I ran 7 crystals with the half-Heusler structure through VASP at the MS0 level. The table gives their lattice parameters a. The mean atomic mass isn't a calculated result. It follows from the formula.

```
crystal  mean atomic mass (u)  a (Å)
ZrInAu                 134.34  6.432
MgCdGe                  69.78  6.412
HfInAu                 163.43  6.379
TiInAu                 119.89  6.258
ZrIrAs                 119.46  6.092
HfIrAs                 148.54  6.051
TiIrAs                 105.00  5.881
```

- For lattice parameter a, ZrInAu is at the top with 6.432 Å. TiIrAs is at the bottom with 5.881 Å.
- I looked for a relation between mean atomic mass and lattice parameter a. In this table there isn't a clear one.
- Of these crystals, 3 contain iridium. Their mean lattice parameter a is 6.008 Å, against 6.370 Å for the rest.